A table of mean nearest-neighbour distance and formation energy for crystals that contain gallium

The 6 crystals that contain gallium in the following table are characterised by their mean nearest-neighbour distance and formation energy, each value being the result of a calculation with PBEsol in VASP.

```json
[
  {"crystal": "AlGa3P4 (Cm)", "mean nearest-neighbour distance (Å)": 2.356, "formation energy (eV/atom)": -0.44},
  {"crystal": "Ga2TeSe2 (I4_1md)", "mean nearest-neighbour distance (Å)": 2.450, "formation energy (eV/atom)": -0.47},
  {"crystal": "Ga2In2Sb3P (Fmm2)", "mean nearest-neighbour distance (Å)": 2.543, "formation energy (eV/atom)": -0.11},
  {"crystal": "Ga3In4Sb7 (R3m)", "mean nearest-neighbour distance (Å)": 2.719, "formation energy (eV/atom)": -0.07},
  {"crystal": "GaInTe2 (I4/mcm)", "mean nearest-neighbour distance (Å)": 2.828, "formation energy (eV/atom)": -0.26},
  {"crystal": "GaAuSn (I4mm)", "mean nearest-neighbour distance (Å)": 2.853, "formation energy (eV/atom)": -0.06}
]
```

Of the crystals listed, GaAuSn has the highest formation energy, -0.06 eV/atom, and Ga2TeSe2 the lowest, at -0.47 eV/atom. A tendency can be seen between the two properties, in that a larger mean nearest-neighbour distance usually comes with a higher formation energy. Compare Ga2TeSe2 and AlGa3P4. Although the mean nearest-neighbour distance of Ga2TeSe2 is larger (2.450 Å against 2.356 Å), its formation energy (-0.47 eV/atom) is lower than the -0.44 eV/atom of AlGa3P4. Among the 3 crystals that contain indium, the formation energy is -0.15 eV/atom on average, while the remaining crystals give a mean of -0.32 eV/atom.